Maximum atomic spin moments of crystals of space group R3m

I run HSE06 calculations in VASP for 14 crystals of space group R3m, and the table shows the resulting maximum atomic spin moments. I relaxed the crystal structures beforehand with PBEsol, a different method from the one behind these values. No calculation goes into the mean atomic mass. The formula fixes it.

```
crystal	mean atomic mass (u)	max. spin moment of an atom (μB)
GdYPt2Sn2	146	6.99
GdYPt2Pb2	175	6.98
GdYPt2Bi2	176	6.91
GdYPt2Sb2	147	6.90
EuO	84	6.62
Li2Ta3MnO8	53	4.42
Li2Nb3MnO8	34	4.36
ScFeSb2O6	44	4.21
AlFeAs2Se6	71	3.29
CrAgTeSe	92	3.29
Sr3VMnO8	38	1.78
CeH3C3O6	21	0.98
KTiSe2	61	0.88
AlWMo3S8	58	0.26
```

Crystals with a higher mean atomic mass mostly have a larger maximum atomic spin moment as well, though not without exception. Compare KTiSe2 with Li2Nb3MnO8. The mean atomic mass is 61 u for KTiSe2 and 34 u for Li2Nb3MnO8. The maximum atomic spin moment is 0.88 μB and 4.36 μB. So KTiSe2 has the higher mean atomic mass and yet the smaller maximum atomic spin moment. The mean maximum atomic spin moment is 6.95 μB among the crystals that contain gadolinium (there are 4) and 3.01 μB among the others. Calculations of this kind cannot show that all of these crystals can be made. Some of them exist only on paper.